The following values of the density of states near the Fermi level and formation energy refer to 7 crystals that contain sulfur and were obtained from MS2 calculations performed with GPAW 26.7.0. No calculation enters the mean atomic mass, which is determined by the formula of each crystal.

| crystal | structure | DOS within 0.2 eV of the Fermi level (states/eV per atom) | mean atomic mass (u) | formation energy (eV/atom) |
|---|---|---|---|---|
| WS | WC type | 0.9 | 107.95 | 0.217 |
| TaS | WC type | 0.6 | 106.50 | -0.700 |
| NbS | WC type | 0.6 | 62.48 | -0.986 |
| Nb2SiS | P6_3/mmc | 0.4 | 61.49 | -0.479 |
| Nb2CS | P6_3/mmc | 0.4 | 57.47 | -0.888 |
| VS | WC type | 0.8 | 41.50 | -0.885 |
| NbSF2 | P4/mmm | 0.5 | 40.74 | -2.005 |

Taken as a whole, the data suggest that a higher formation energy is usually accompanied by a higher mean atomic mass. One departure from this pattern concerns VS and NbS. The formation energy of VS is higher (-0.885 eV/atom against -0.986 eV/atom), while its mean atomic mass is lower (41.50 u against 62.48 u). For the subset of 4 crystals that contain niobium, the average formation energy amounts to -1.089 eV/atom, whereas the other crystals give an average of -0.456 eV/atom. At the upper end of the formation energy values stands WS, with 0.217 eV/atom. At the lower end stands NbSF2, with -2.005 eV/atom. For VS -0.885 eV/atom, NbS -0.986 eV/atom, TaS -0.700 eV/atom, which differ only by one element moving down a group of the periodic table, the formation energy changes direction along the series.